### Table of minimum direct gap and volume per atom for crystals that contain oxygen

The table below lists the minimum direct gap and volume per atom of 10 crystals that contain oxygen, calculated with PBEsol+U in SIESTA 5.4.2.

```
crystal	structure	minimum direct gap (eV)	volume per atom (Å³)
BaTiSO2	P4/mmm	1.215	16.1
Si2GeO6	C222	4.567	14.6
Ba2ZrTiO6	Pmm2	2.584	13.8
Ba3Ti2SnO9	Cmmm	2.636	13.3
BaSrTi2O6	P4/mmm	2.196	12.4
KLaTi2O6	Fm-3m	2.117	12.0
Nb2O5	C2/c	2.591	12.0
Ta2O5	C2/c	3.247	11.9
V2O5	C2/c	1.482	10.1
SnSiO4	P2_1/c	1.608	10.0
```

Within this set, knowing the volume per atom of a crystal says little about its minimum direct gap. Along V2O5 1.482 eV, Nb2O5 2.591 eV, Ta2O5 3.247 eV, one element moves down its group and the minimum direct gap grows at each step. Si2GeO6 tops the table for minimum direct gap with 4.567 eV, while BaTiSO2 comes last with 1.215 eV.